# Calculated ionisation energy, band gap and mean nearest-neighbour distance of films with (110) faces

Using PBEsol in Quantum ESPRESSO, we calculate the ionisation energy, band gap and mean nearest-neighbour distance for each of 6 films with (110) faces. The table shows the values.

| crystal | crystal structure | film | ionisation energy (eV) | band gap (eV) | mean nearest-neighbour distance (Å) |
|---|---|---|---|---|---|
| CdCN2(110) | I-42d | 10.3 Å | 6.00 | 2.2 | 1.45 |
| Li2SiO3(110) | Cmc2_1 | 9.3 Å | 5.82 | 4.3 | 1.70 |
| HfSiO4(110) | I4_1/amd | 9.3 Å | 7.92 | 4.5 | 1.72 |
| AlN(110) | – | 11 Å, Al at the surface | 5.63 | 2.6 | 1.86 |
| LiInO2(110) | I4_1/amd | 7.7 Å | 5.24 | 1.5 | 2.03 |
| ZrNF(110) | half-Heusler | 5.5 Å | 4.94 | 2.5 | 2.17 |

HfSiO4(110) has the highest ionisation energy in the table, 7.92 eV, and ZrNF(110) has the lowest ionisation energy, 4.94 eV. Sorting the rows by mean nearest-neighbour distance shows that the ionisation energy mostly drops along the way, so a larger mean nearest-neighbour distance tends to mean a lower ionisation energy. HfSiO4(110) and CdCN2(110) go against this tendency. The mean nearest-neighbour distance of HfSiO4(110) is larger (1.72 Å against 1.45 Å), yet its ionisation energy is higher (7.92 eV against 6.00 eV). The mean nearest-neighbour distance of Li2SiO3(110) is 1.70 Å and that of HfSiO4(110) is 1.72 Å, almost the same, yet the ionisation energy differs clearly, 5.82 eV against 7.92 eV.